### Table of band gaps for crystals that contain oxygen

The table holds calculated band gaps. It covers 10 crystals that contain oxygen. The method is PW91, and the program is FLEUR. The structures used here come from an earlier relaxation with LDA. Mean atomic masses were not calculated by the method. They are taken from the formula.

```
crystal,band gap (eV),mean atomic mass (u)
NaSbO3 (cubic perovskite),0.00,38.55
ZnCdO2 (P-4m2),0.00,52.45
AlAgO2 (R-3m),1.11,41.71
SnO2 (P4_2/nmc),1.15,50.24
MgZnO2 (R-3m),2.93,30.42
BaZr2PbO6 (P4/mmm),3.46,62.30
Li2TaNbO6 (R3),3.59,38.37
AlGaO3 (R32),4.39,28.94
NaAlO2 (R-3m),5.40,20.49
LiAlO2 (R-3m),6.85,16.48
```

The band gaps mostly run against the mean atomic masses. A crystal with a higher mean atomic mass usually has a smaller band gap. Compare BaZr2PbO6 with NaSbO3. The mean atomic mass of BaZr2PbO6, 62.30 u, is higher than the 38.55 u of NaSbO3. The band gap of BaZr2PbO6, 3.46 eV, is larger than the 0.00 eV of NaSbO3. This goes against the tendency. Compare NaSbO3 with Li2TaNbO6. Their mean atomic masses nearly match, at 38.55 u and 38.37 u. Their band gaps do not, at 0.00 eV and 3.59 eV. Band gaps calculated with PW91 are usually smaller than measured ones.